### Calculated lattice parameter c and basal-plane product of resistivity and mean free path of crystals of space group P4/mmm that contain nitrogen

This table lists the lattice parameter c and basal-plane product of resistivity and mean free path of 9 crystals of space group P4/mmm that contain nitrogen. All values were calculated with PBEsol in VASP.

```
crystal	c (Å)	basal-plane product of resistivity and mean free path (×10⁻¹⁶ Ω m²)
Nb2CN	4.420	5.83
TiWCN	4.263	5.91
TiTaCN	4.337	7.17
TiNbCN	4.327	7.23
HfTaCN	4.492	7.52
ZrTaCN	4.470	7.87
Hf2CN	4.550	11.43
ZrHfCN	4.578	11.69
Zr2CN	4.615	11.71
```

Now compare basal-plane product of resistivity and mean free path and lattice parameter c. Crystals with a larger basal-plane product of resistivity and mean free path mostly have a larger lattice parameter c as well. This is a tendency, not a strict rule. Here is a case that breaks the rule. TiNbCN has a basal-plane product of resistivity and mean free path of 7.23 ×10⁻¹⁶ Ω m², Nb2CN one of 5.83 ×10⁻¹⁶ Ω m². So the basal-plane product of resistivity and mean free path is larger for TiNbCN. Its lattice parameter c is 4.327 Å, though, and that is smaller than 4.420 Å for Nb2CN.

Take the series TiTaCN 7.17 ×10⁻¹⁶ Ω m², ZrTaCN 7.87 ×10⁻¹⁶ Ω m², HfTaCN 7.52 ×10⁻¹⁶ Ω m². One element is swapped for the next one down its group. The basal-plane product of resistivity and mean free path changes, but not in one direction. In this table, 3 crystals contain zirconium. Their mean basal-plane product of resistivity and mean free path is 10.42 ×10⁻¹⁶ Ω m². The remaining crystals average 7.51 ×10⁻¹⁶ Ω m².